# Minimum direct gaps in a set of crystals that contain sulfur

This table reports calculated minimum direct gaps for 11 crystals that contain sulfur. The calculations were made with PBE in VASP. The structures used here had previously been relaxed with PBEsol. Unlike the other columns, the mean atomic mass was not calculated but derived from the formula of each crystal.

```
crystal	structure	mean atomic mass (u)	minimum direct gap (eV)
MgZn2CdS4	P3m1	49	1.74
SnSO	P2_13	56	0.41
Zr2HfSnS8	I-4	61	1.15
Ag5PS4Cl2	Amm2	64	1.71
ZrHfS4	P2_1/m	66	0.94
AlBiS3	P2_1/m	66	1.48
CuAgS	Cmcm	68	0.35
PtSn3SeS7	R3m	71	0.79
InAgS2	I-42d	72	0.39
SnSeS	Imma	77	0.35
Cd2HgS3	P3m1	87	0.33
```

As a tendency, the minimum direct gap and the mean atomic mass run in opposite directions: the crystals whose minimum direct gap is larger mostly have a mean atomic mass that is lower. AlBiS3 does not fit this tendency: its minimum direct gap is larger than that of SnSO (1.48 eV against 0.41 eV), yet its mean atomic mass is higher (66 u against 56 u). Of the crystals in the table, MgZn2CdS4 has the largest minimum direct gap (1.74 eV) and Cd2HgS3 the smallest (0.33 eV).

These calculations say nothing about whether every crystal listed can be made, and some exist only on paper.